## Computed minimum direct gap and effective hole mass for a set of crystals that contain magnesium

Calculated values (LDA, GPAW) of the minimum direct gap and effective hole mass are tabulated for 16 crystals that contain magnesium. Geometries: relaxed earlier with PBEsol.

| crystal | structure | minimum direct gap (eV) | hole mass (mₑ) |
|---|---|---|---|
| MgCd5TeSe5 | Cm | 0.448 | 0.2 |
| Mg2BrCl3 | P-6m2 | 2.409 | 2.9 |
| MgMoN2 | P6_3/mmc | 1.611 | 0.4 |
| MgZnSe2 | Pmn2_1 | 1.695 | 0.3 |
| Mg3P2 | P-3m1 | 1.680 | 0.3 |
| Mg4SiSnO8 | P3m1 | 2.899 | 3.3 |
| MgZn3O4 | P3m1 | 1.150 | 0.6 |
| MgZn3Hg2Te6 | Cm | 0.295 | 0.1 |
| MgZn3Hg2S6 | Cm | 0.777 | 0.3 |
| Mg3Te2S | I-4m2 | 1.942 | 0.4 |
| MgScSe2I | I-4m2 | 1.540 | 1.2 |
| MgGeN2 | R-3m | 2.723 | 0.7 |
| MgZnSe2 | P3m1 | 1.451 | 0.3 |
| MgV2O6 | C2/m | 2.624 | 3.3 |
| KLiMgTe2 | I-4m2 | 2.098 | 0.7 |
| MgAl2O4 | spinel | 5.248 | 2.6 |

Crystals with a larger effective hole mass mostly have a larger minimum direct gap as well. An exception is MgZn3O4: its effective hole mass is larger than that of MgZnSe2 (Pmn2_1) (0.6 mₑ against 0.3 mₑ), yet its minimum direct gap is smaller (1.150 eV against 1.695 eV). Split by whether they contain oxygen, the crystals give mean effective hole masses of 2.4 mₑ (4 crystals) and 0.7 mₑ (the rest).